Calculated density of states near the Fermi level and change in volume per atom for zirconium-doped crystals

For 12 zirconium-doped crystals, the density of states near the Fermi level and change in volume per atom given here were computed with PBE, using VASP.

| crystal | crystal structure | defect | DOS within 0.4 eV of the Fermi level (states/eV per atom) | change in volume (%) |
|---|---|---|---|---|
| CrH2 | fluorite | Zr-doped, cell of 24 atoms | 0.6 | 7.4 |
| LiTiO2 | I4_1/amd | Zr-doped, cell of 32 atoms | 0.3 | 2.8 |
| Ti3CN2 | P-3m1 | Zr-doped, cell of 24 atoms | 0.4 | 2.5 |
| TiSi | Pnma | Zr-doped, cell of 32 atoms | 0.4 | 1.3 |
| TiAu | P4/nmm | Zr-doped, cell of 32 atoms | 0.6 | 1.2 |
| TaCo2 | cubic Laves | Zr-doped, cell of 24 atoms | 1.4 | 1.1 |
| WMoN2 | P6_3/mmc | Zr-doped, cell of 32 atoms | 0.4 | 1.0 |
| Ti | hcp | Zr-doped, cell of 36 atoms | 1.3 | 1.0 |
| TaNbCN | R3m | Zr-doped, cell of 28 atoms | 0.3 | 0.7 |
| Sc3Ta3Cd2 | P-4m2 | Zr-doped, cell of 32 atoms | 0.9 | 0.7 |
| Hf3N2 | R-3m | Zr-doped, cell of 35 atoms | 0.4 | 0.2 |
| HfTi2MoN4 | P3m1 | Zr-doped, cell of 32 atoms | 0.5 | 0.2 |

Whatever the density of states near the Fermi level, the change in volume per atom varies without any evident dependence on it in this set.